Young's modulus, density, volume per atom and heat capacity at 300 K of crystals of space group P4/mmm

Below are 11 crystals of space group P4/mmm. For each, the table gives Young's modulus, density, volume per atom and heat capacity at 300 K, calculated with PBEsol in Quantum ESPRESSO 7.5.

```
crystal  Young's modulus (GPa)  density (g/cm³)  volume per atom (Å³)  isobaric heat capacity at 300 K (J/(K·mol of atoms))
ZnNiAu2                 142.77             15.0                  14.3                                                    25
TaMo3                   305.94             12.3                  15.8                                                    24
Al2Ir                   198.33              8.1                  16.8                                                    23
Zr2CN                   438.00              7.1                  12.2                                                    19
ZrTiC2                  421.93              5.9                  11.4                                                    18
LaScAs2                 113.66              5.6                  24.6                                                    25
Y2SeS                   106.27              5.5                  21.7                                                    24
CaPbS2                   86.77              5.4                  24.1                                                    24
YScS2                   133.70              4.4                  18.8                                                    24
SrCaO2                  166.18              4.3                  15.3                                                    23
RbKCl2                   23.30              2.5                  32.7                                                    26
```

There is a tendency here. Crystals with a larger volume per atom mostly show a lower Young's modulus. One exception is TaMo3 compared with ZnNiAu2. The volume per atom of TaMo3 is larger (15.8 Å³ against 14.3 Å³). Its Young's modulus, 305.94 GPa, is still higher than the 142.77 GPa of ZnNiAu2. The highest Young's modulus belongs to Zr2CN (438.00 GPa). The lowest Young's modulus belongs to RbKCl2 (23.30 GPa).